The table below lists the work function, mean nearest-neighbour distance and surface energy of 8 films that contain titanium. All values were calculated with PBEsol in CP2K.

| crystal | crystal structure | film | work function (eV) | mean nearest-neighbour distance (Å) | surface energy (J/m²) |
|---|---|---|---|---|---|
| HfTi2CN2(010) | Immm | 4.4 Å | 2.80 | 2.11 | 1.8 |
| LaTiSi2(100) | Pmn2_1 | 7.5 Å | 3.35 | 2.59 | 1.2 |
| HfTiGe2(010) | P2_1/m | 11.4 Å | 3.70 | 2.60 | 1.7 |
| TiPtSi2(010) | Pmn2_1 | 16.4 Å | 4.08 | 2.50 | 1.9 |
| TiGe2(001) | Fddd | 4.4 Å | 4.10 | 2.60 | 1.5 |
| Ti2AlGa(110) | Pmmm | 4.6 Å | 4.45 | 2.72 | 1.9 |
| TiNbRu2(110) | Heusler | 4.4 Å | 4.54 | 2.54 | 2.4 |
| TiIrSi2(001) | P2_1/m | 6.0 Å | 4.99 | 2.39 | 2.2 |

Of the crystals in the table, TiNbRu2(110) has the highest surface energy, 2.4 J/m², and LaTiSi2(100) has the lowest, 1.2 J/m². The table suggests a connection between surface energy and work function. Crystals with a higher surface energy usually show a larger work function as well. The tendency does not hold for every pair. Compare HfTi2CN2(010) and TiGe2(001): HfTi2CN2(010) has the higher surface energy (1.8 J/m² against 1.5 J/m²), while its work function is smaller (2.80 eV against 4.10 eV).